### A look at longitudinal speed of sound, shear modulus and volume per atom in crystals that contain arsenic

The table below gathers 18 crystals that contain arsenic and gives their longitudinal speed of sound, shear modulus and volume per atom, all calculated with GFN1-xTB in tblite.

```
crystal,longitudinal speed of sound (km/s),shear modulus (GPa),volume per atom (Å³)
In6SbAs2P3 (P31m),3.99,17.6,28.10
In6SbAsP4 (Cm),4.16,18.9,27.82
AlGaInAs3 (P1),3.65,21.4,23.38
Al2Ga3InAs6 (C222),4.09,23.6,23.29
Al2Ga3InAs5P (Cm),4.44,26.4,23.16
AlGa5SbAs5 (Pm),4.35,26.7,24.42
Ga4SbAs2P (Amm2),4.47,28.9,24.81
Al5GaAs4P2 (Cm),5.51,31.7,21.76
Al3As2P (Cm),5.74,31.7,21.49
Al2Ga4SbAs2P3 (Cm),5.08,31.9,23.26
AlGa4As3P2 (Cm),4.91,32.6,22.94
Ga6SbAsP4 (Cm),5.03,33.8,23.68
Al3Ga3As2P4 (Cm),5.54,34.8,22.12
Al3Ga3AsP5 (Cm),5.79,34.9,21.99
Al2Ga2AsP3 (Fmm2),5.64,35.0,22.02
Al2AsP (P2_13),5.80,36.1,19.45
Al3BAs2P2 (Pmm2),6.39,38.5,19.08
B5SbAs2P2 (Imm2),7.96,117.4,13.24
```

In6SbAs2P3 has the lowest shear modulus in the table (17.6 GPa), and B5SbAs2P2 the highest (117.4 GPa). There is a general trend linking the two properties. Crystals whose longitudinal speed of sound is higher mostly have a shear modulus that is higher too. Al3As2P and Ga6SbAsP4 go against the tendency: Al3As2P has the higher longitudinal speed of sound of the two (5.74 km/s against 5.03 km/s), while its shear modulus is lower (31.7 GPa against 33.8 GPa).